# Distance to the site's neighbours and change in volume per atom across palladium-doped crystals

The table we put together listed the distance to the site's neighbours and change in volume per atom of 10 palladium-doped crystals, all calculated with r2SCAN in the unnamed code.

```json
[
  {"crystal": "Ag2O3", "crystal structure": "Fdd2", "defect": "Pd-doped, cell of 30 atoms", "mean distance to neighbours (Å)": 1.9919, "change in volume (%)": -1.169},
  {"crystal": "Ta", "crystal structure": "bcc", "defect": "Pd-doped, cell of 32 atoms", "mean distance to neighbours (Å)": 2.8557, "change in volume (%)": -0.662},
  {"crystal": "AlP", "crystal structure": "zinc blende", "defect": "Pd-doped, cell of 54 atoms", "mean distance to neighbours (Å)": 2.3728, "change in volume (%)": -0.157},
  {"crystal": "Pt5Rh", "crystal structure": "P4/mmm", "defect": "Pd-doped, cell of 54 atoms", "mean distance to neighbours (Å)": 2.7578, "change in volume (%)": -0.064},
  {"crystal": "Ge", "crystal structure": "diamond", "defect": "Pd-doped, cell of 54 atoms", "mean distance to neighbours (Å)": 2.4189, "change in volume (%)": 0.010},
  {"crystal": "SrPt3P", "crystal structure": "P4/nmm", "defect": "Pd-doped, cell of 30 atoms", "mean distance to neighbours (Å)": 2.4051, "change in volume (%)": 0.209},
  {"crystal": "ZnSe", "crystal structure": "wurtzite", "defect": "Pd-doped, cell of 36 atoms", "mean distance to neighbours (Å)": 2.5116, "change in volume (%)": 0.373},
  {"crystal": "RuB2", "crystal structure": "Pmmn", "defect": "Pd-doped, cell of 48 atoms", "mean distance to neighbours (Å)": 2.2348, "change in volume (%)": 0.506},
  {"crystal": "Ca2NiN2", "crystal structure": "I4/mmm", "defect": "Pd-doped, cell of 30 atoms", "mean distance to neighbours (Å)": 1.9166, "change in volume (%)": 0.744},
  {"crystal": "Al2Ni3Cu3", "crystal structure": "P-4m2", "defect": "Pd-doped, cell of 32 atoms", "mean distance to neighbours (Å)": 2.5766, "change in volume (%)": 1.436}
]
```

Knowing the change in volume per atom of a crystal in this set told us little about its distance to the site's neighbours. For distance to the site's neighbours, the range ran from 1.9166 Å for Pd-doped Ca2NiN2 up to 2.8557 Å for Pd-doped Ta.